For this exercise I calculated the band gaps of 8 crystals of space group F-43m with PBE+U, running VASP 6.6.1, and collected the results in the table below. The crystal structures come from an earlier relaxation with PBEsol. Unlike the other columns, the mean atomic mass needs no calculation beyond the formula.

| crystal | mean atomic mass (u) | band gap (eV) |
|---|---|---|
| BaNaTiBiO6 | 51.32 | 0.754 |
| BaNaZrBiO6 | 55.65 | 1.420 |
| MgSc4CdSe8 | 67.74 | 0.702 |
| KEuHfCrO6 | 51.75 | 0.000 |
| BaNaHfBiO6 | 64.38 | 1.468 |
| KEuHfMoO6 | 56.15 | 0.000 |
| MgSc4MnSe8 | 63.63 | 0.752 |
| MgSc4ZnSe8 | 64.38 | 0.561 |

The band gap and mean atomic mass columns show no clear relation to each other. Among the 3 crystals that contain sodium, the band gap averages 1.214 eV. The remaining crystals average 0.403 eV.